Below, the substitution energy and change in volume per atom of 14 point defects in crystals that contain scandium are shown. These values were obtained from r2SCAN calculations in VASP 6.6.1.

| crystal | crystal structure | defect | substitution energy (eV) | change in volume (%) |
|---|---|---|---|---|
| Sc5AlN6 | C2/m | Ti-doped, cell of 24 atoms | 0.33 | -2.0 |
| YScAlN3 | Cm | Ti-doped, cell of 24 atoms | 0.81 | -1.6 |
| NaScO2 | I4_1/amd | Mg-doped, cell of 32 atoms | 5.05 | -0.4 |
| ScGa2InO6 | R3 | Ge-doped, cell of 40 atoms | 7.16 | -0.2 |
| Sc2Al | P6_3/mmc | Zn-doped, cell of 36 atoms | 0.27 | -0.2 |
| ScIr2 | cubic Laves | Hf-doped, cell of 24 atoms | 0.27 | -0.1 |
| Sc5In2N7 | C2/m | Hf-doped, cell of 28 atoms | 0.40 | 0.1 |
| ScZr2InN4 | R3m | Cd-doped, cell of 32 atoms | -0.07 | 0.4 |
| ScNi2 | cubic Laves | Cu-doped, cell of 24 atoms | 0.39 | 0.6 |
| ScN | rock salt | Pb-doped, cell of 32 atoms | 7.66 | 1.4 |
| ScIn3O6 | R3 | Ca-doped, cell of 40 atoms | 4.44 | 1.6 |
| ScAl2InN4 | I-4 | Pb-doped, cell of 32 atoms | 2.57 | 1.6 |
| ScAl2 | cubic Laves | Y-doped, cell of 24 atoms | -0.06 | 1.6 |
| Y2Sc3N5 | Immm | Si-doped, cell of 30 atoms | 6.88 | 4.4 |

Of all entries, the change in volume per atom of Si-doped Y2Sc3N5 is largest (4.4 %). That of Ti-doped Sc5AlN6 is smallest (-2.0 %). The change in volume per atom and the substitution energy are not related in any clear way here. The defects carry no charge. Energies are stated for exchange of atoms with the pure elements.